Data for crystals that contain oxygen: calculated elastic constant C12 and volume per atom

We calculated the elastic constant C12 and volume per atom of 14 crystals that contain oxygen with PBE+D3(BJ). The calculations were run in VASP 6.6.1, and the results are collected in the table below.

```
crystal      structure  C12 (GPa)  volume per atom (Å³)
CdSnO2            I4mm       89.7                 18.38
Bi2S2O          P4/nmm       76.2                 21.60
MgSn2PbO4         I4mm       −1.9                 18.08
LiInO2          P4/nmm       55.5                 11.55
CdH2O2           P-3m1       53.0                 10.02
Si2CO2           I-4m2      −21.4                 10.74
LuBiS2O         P4/nmm       64.3                 20.69
AgIO4            I-42m       46.1                 16.09
ZrO2         CdI2 type       86.3                 14.10
Bi2Se2O         P4/nmm       67.0                 23.83
YIO             P4/nmm       29.2                 23.24
YBiS2O          P4/nmm       63.9                 21.05
CeZrS2O2           R3m       39.4                 18.10
CdO        zinc blende       94.0                 16.73
```

Knowing the volume per atom of a crystal here tells one little about its elastic constant C12. The 3 crystals that contain cadmium have a mean elastic constant C12 of 78.9 GPa. For the others the mean is 45.9 GPa.